Each row is one of 6 point defects in crystals that contain silicon, and the columns give its maximum shift of a host atom, defect formation energy and outward shift of the neighbours as calculated with SevenNet-l3i5 using SevenNet.

| crystal | crystal structure | defect | max. shift of a host atom (Å) | defect formation energy (eV) | mean outward shift of neighbours (Å) |
|---|---|---|---|---|---|
| SiO2 | P2_1 | O vacancy (site 4 of 4), cell of 35 atoms | 0.679 | 5.201 | -0.3 |
| Si2GeN4 | P2_1/m | N vacancy (site 4 of 4), cell of 27 atoms | 0.193 | 2.695 | -0.1 |
| Si5Ge3 | R3m | Ge vacancy (site 1 of 3), cell of 31 atoms | 2.174 | 2.055 | -0.6 |
| ZnSiSbAs | R3m | Si-on-As antisite, cell of 28 atoms | 0.042 | 1.378 | 0.0 |
| NiSi2 | fluorite | Si vacancy, cell of 23 atoms | 0.043 | -0.138 | 0.0 |
| TiNbSi4 | Amm2 | Ti-on-Nb antisite, cell of 30 atoms | 0.038 | -0.244 | 0.0 |

The maximum shift of a host atom ranges from 0.038 Å for the Ti-on-Nb antisite in TiNbSi4 up to 2.174 Å for the Ge vacancy in Si5Ge3. Crystals with a larger maximum shift of a host atom mostly have a smaller outward shift of the neighbours. These are neutral defects, and their energies refer to exchange of atoms with the pure elements.